Overview of point defects in crystals that contain manganese with calculated maximum shift of a host atom and maximum atomic spin moment

We calculate the maximum shift of a host atom and maximum atomic spin moment of 11 point defects in crystals that contain manganese with PBE, using GPAW 26.7.0, and collect the values in the table below.

```
crystal	crystal structure	defect	max. shift of a host atom (Å)	max. spin moment of an atom (μB)
HfMnBe24	C2/m	Be vacancy (site 1 of 10), cell of 25 atoms	0.050	2.551
MnS	R-3m	S vacancy, cell of 27 atoms	0.639	4.055
Rb3Mn2Cl7	I4/mmm	Cl vacancy (site 2 of 3), cell of 23 atoms	0.335	4.222
MnSe	R-3m	Se vacancy, cell of 27 atoms	1.810	4.040
MnGaCo2	Heusler	Mn-on-Ga antisite, cell of 32 atoms	0.055	2.803
MnPS3	–	P-on-Mn antisite, sheet, cell of 30 atoms	0.080	4.118
MnCr2S4	spinel	Mn vacancy, cell of 27 atoms	0.084	3.986
MnGa4	Im-3m	Mn interstitial, cell of 31 atoms	0.059	1.387
Ti3MnO8	P6_3mc	Mn-on-Ti antisite, cell of 24 atoms	0.067	2.769
VMnB4	Pmmm	Mn vacancy, cell of 23 atoms	0.056	2.022
MnCO3	R-3c	C vacancy, cell of 39 atoms	0.496	4.394
```

The maximum shift of a host atom ranges from 0.050 Å for the Be vacancy in HfMnBe24 to 1.810 Å for the Se vacancy in MnSe. Where the maximum shift of a host atom is larger, the maximum atomic spin moment is mostly larger too.

The tendency does not hold between the Se vacancy in MnSe and the Cl vacancy in Rb3Mn2Cl7: the maximum shift of a host atom is 1.810 Å for the Se vacancy in MnSe and 0.335 Å for the Cl vacancy in Rb3Mn2Cl7, but the maximum atomic spin moment is 4.040 μB for the Se vacancy in MnSe and 4.222 μB for the Cl vacancy in Rb3Mn2Cl7, so the Se vacancy in MnSe has the smaller maximum atomic spin moment. The comparison of the Mn interstitial in MnGa4 with the Be vacancy in HfMnBe24 gives another counterexample. Although the Mn interstitial in MnGa4 has the larger maximum shift of a host atom of the two (0.059 Å against 0.050 Å), its maximum atomic spin moment is smaller than that of the Be vacancy in HfMnBe24, at 1.387 μB against 2.551 μB.